**Table of volume per atom and density for crystals of three elements**

For 9 crystals of three elements we computed the volume per atom and density with SevenNet-l3i5 in SevenNet, and the results are collected in the table. Unlike the other columns, the mean atomic mass needs no calculation. It follows from the formula.

```
crystal    structure  volume per atom (Å³)  mean atomic mass (u)  density (g/cm³)
Fe3NiN         Pm-3m                 10.74                    48            7.425
ScPd2Sn      Heusler                 17.92                    94            8.721
GeSnTe2         P2/m                 30.07                   112            6.164
BiAsO4        I4_1/a                 13.11                    58            7.346
TiNiO3           R-3                 10.39                    31            4.942
W2Si3Ge           Pm                 14.14                    87           10.270
Nb2SiN3        P-3m1                  9.76                    43            7.259
YAlSe3      P6_3/mmc                 26.07                    71            4.495
Ag3Au3Sn2        R3m                 19.78                   144           12.088
```

The largest volume per atom belongs to GeSnTe2 (30.07 Å³), the smallest volume per atom to Nb2SiN3 (9.76 Å³). There is a tendency in the table: a higher mean atomic mass mostly comes with a larger volume per atom. Compare ScPd2Sn with YAlSe3. Although ScPd2Sn has a higher mean atomic mass (94 u versus 71 u), its volume per atom is smaller (17.92 Å³ versus 26.07 Å³). For the 3 crystals that contain tin, the volume per atom averages 22.59 Å³, compared with 14.04 Å³ for all the others.